**Shear modulus, elastic constant C44 and lattice parameter a of crystals of space group Fm-3m**

To get a feel for how such data can be read, we start from a table of 7 crystals of space group Fm-3m. Their shear modulus, elastic constant C44 and lattice parameter a were calculated with SevenNet-0+D3(BJ) in SevenNet 0.13.0.

```
crystal    shear modulus (GPa)  C44 (GPa)  a (Å)
NaScTi2O6                95.20      73.35  7.634
NaCeTi2O6                93.34      78.92  7.733
BaSrZr2O6                90.40      76.82  8.409
NaTi2BiO6                85.08      71.45  7.729
Ba2TiPbO6                74.06      74.65  8.308
NaLi7F8                  39.71      43.22  8.198
K2PdF6                   10.26      12.08  8.304
```

Reading down the column, we find that the shear modulus is highest for NaScTi2O6, at 95.20 GPa, and lowest for K2PdF6, at 10.26 GPa. As a rule of thumb for this table, a higher shear modulus mostly comes with a higher elastic constant C44, even if not every pair of crystals follows it. Not every pair follows the trend, however. NaScTi2O6 has a higher shear modulus than BaSrZr2O6, with 95.20 GPa compared with 90.40 GPa, but its elastic constant C44 of 73.35 GPa is lower than the 76.82 GPa of BaSrZr2O6.